# Point defects in crystals that contain boron, with calculated distance to the site's neighbours and change in volume per atom

The following values of distance to the site's neighbours and change in volume per atom were obtained by calculation for 17 point defects in crystals that contain boron. All calculations used PET-OMAD-S as implemented in UPET.

```
crystal,crystal structure,defect,mean distance to neighbours (Å),change in volume (%)
Nb5Ge3B,P6_3/mcm,16.7% Sb,2.95,2.37
ZnIr2B2,I4/mmm,"Al-doped, cell of 25 atoms",2.74,0.19
LaNiBN,P4/nmm,25% F,2.49,3.05
TaZnB4,Pmmm,"Ge-doped, cell of 24 atoms",2.46,1.69
MgHfB4,Pmmm,25% Ti,2.45,-1.81
Nb3B2,P4/mbm,"W-doped, cell of 30 atoms",2.43,-0.58
Al3BAs2P2,P3m1,"Zn-doped, cell of 32 atoms",2.32,2.65
Ga2InBP4,Pmm2,25% Zn,2.30,-0.93
Ga3BP4,R3m,6.25% Si,2.25,0.20
LuOs3B2,P6/mmm,"Pt-doped, cell of 36 atoms",2.21,0.24
LaRh3B,Pm-3m,14.3% O,2.17,0.47
CrB4,Immm,16.7% V,2.17,1.02
ZrB2,P6/mmm,"Ga-doped, cell of 24 atoms",2.00,4.33
V5SiB2,I4/mcm,25% C,1.90,-1.40
HfB2,P6/mmm,"C-doped, cell of 24 atoms",1.77,-1.05
BC2N,P222_1,25% S,1.75,9.63
Ru2B3,P6_3/mmc,16.7% C,1.68,-1.38
```

In this table the change in volume per atom and the distance to the site's neighbours show no clear relation. The largest change in volume per atom in the table is that of BC2N with 25% S, at 9.63 %, and the smallest is that of MgHfB4 with 25% Ti, at -1.81 %.